# Crystals that contain phosphorus compared by minimum direct gaps

Quantum ESPRESSO 7.5 calculations at the PW91 level gave the minimum direct gaps of the 9 crystals that contain phosphorus listed here. Before these calculations, each structure was relaxed with PBEsol. No calculation enters the mean atomic mass, which follows from the formula.

| crystal | structure | minimum direct gap (eV) | mean atomic mass (u) |
|---|---|---|---|
| Al2GaP3 | Imm2 | 1.9 | 36.10 |
| Al2AsP | Cm | 1.7 | 39.96 |
| Al5As3P2 | Imm2 | 1.5 | 42.16 |
| Al4SbAsP2 | Pmm2 | 0.7 | 45.82 |
| BiPO4 | Cmcm | 4.2 | 50.66 |
| Al2GaAs2P | I-4m2 | 1.4 | 50.75 |
| TiCdP2 | R3m | 1.1 | 55.56 |
| AlInAsP | R3m | 0.8 | 61.92 |
| LaAlAsP | Pmm2 | 0.4 | 67.95 |

Mean atomic mass and minimum direct gap mostly move in opposite directions here. Compare BiPO4 and Al2AsP: the mean atomic mass is 50.66 u against 39.96 u, the minimum direct gap 4.2 eV against 1.7 eV, so BiPO4 combines a higher mean atomic mass with a minimum direct gap that is larger. For BiPO4 and Al2GaAs2P, the mean atomic mass is close (50.66 u, 50.75 u), while the minimum direct gap is not (4.2 eV, 1.4 eV).